## Change in volume per atom and distance to the site's neighbours of point defects in crystals that contain palladium

Here we turn to 12 point defects in crystals that contain palladium, whose change in volume per atom and distance to the site's neighbours were calculated with PET-OMat-S. All calculations were made in UPET 0.3.1, and the table below sets out the results.

```
crystal	crystal structure	defect	change in volume (%)	mean distance to neighbours (Å)
Li2MgMnPd4	R-3m	25% In	7.221	2.920
BaPd2BiSb	Pmm2	25% Au	1.895	2.844
AuPd	R-3m	25% Pt, +1% biaxial strain in the (0001) plane	-1.181	2.841
Pd4SiGe3	P2_1/m	12.5% Au	2.088	2.829
PdBi	NiAs type	12.5% Sb	-1.174	2.754
Pd	fcc	Li-doped, cell of 27 atoms	-0.708	2.753
PdPtTe2	Pm	12.5% Al	0.533	2.726
PdIrGe	P4/nmm	Ni-doped, cell of 24 atoms	-1.565	2.698
Co3PdSi3Ge	R3	8.33% Al	2.662	2.693
NiPd2PtSi4	P4mm	12.5% Sb, −2.4% biaxial strain in the (001) plane	3.529	2.669
Co2PdPtSi4	Pm	Au-doped, cell of 32 atoms	2.257	2.652
MnFe2Ni5Pd4	Pmm2	10% Co	-0.021	2.594
```

The change in volume per atom and the distance to the site's neighbours do not appear to be related in any clear way for these crystals. The largest distance to the site's neighbours in the table belongs to Li2MgMnPd4 with 25% In (2.920 Å), the smallest to MnFe2Ni5Pd4 with 10% Co (2.594 Å). Taking the 3 crystals that contain platinum on their own, we find a mean distance to the site's neighbours of 2.682 Å. For the remaining crystals the mean is 2.770 Å.